Values of effective hole mass and formation energy for 16 crystals of three elements. They were calculated in VASP 6.6.1 with PBEsol. Unlike the other columns, the mean atomic mass is derived from the formula.

| crystal | hole mass (mₑ) | mean atomic mass (u) | formation energy (eV/atom) |
|---|---|---|---|
| SrP2C (R-3m) | 0.225 | 40.39 | -0.0069 |
| HfSn5N8 (I-4) | 0.362 | 63.15 | -0.0910 |
| CaAl2C2 (P-3m1) | 0.467 | 23.61 | -0.2559 |
| SiSnS3 (R3c) | 0.329 | 48.59 | -0.3853 |
| Ga3InN4 (Amm2) | 0.267 | 47.50 | -0.4168 |
| NbInS4 (I-4) | 0.920 | 55.99 | -0.5890 |
| KIn2Cl3 (Immm) | 0.605 | 62.51 | -1.1597 |
| AlBi3O6 (R3) | 1.575 | 74.99 | -1.6359 |
| LaScSe3 (Pnma) | 0.324 | 84.16 | -1.8935 |
| Rb3Ca2Cl7 (I4/mmm) | 2.106 | 48.73 | -2.2348 |
| Mg2ZnO3 (P-3m1) | 1.062 | 27.00 | -2.3451 |
| Mg4ZnO5 (I4/mmm) | 0.828 | 24.26 | -2.5386 |
| Sc4N3F3 (C2) | 2.493 | 27.88 | -2.5500 |
| BaTiO3 (P3m1) | 3.638 | 46.64 | -2.7350 |
| LiAlO2 (R-3m) | 1.716 | 16.48 | -2.8347 |
| Zr3HfO8 (Cmmm) | 1.944 | 48.35 | -3.5463 |

A higher formation energy mostly goes with a smaller effective hole mass in this table. Compare HfSn5N8 with Ga3InN4. HfSn5N8 has the higher formation energy (-0.0910 eV/atom against -0.4168 eV/atom), but its effective hole mass is larger (0.362 mₑ against 0.267 mₑ). The largest effective hole mass is that of BaTiO3, at 3.638 mₑ. The smallest effective hole mass is that of SrP2C, at 0.225 mₑ.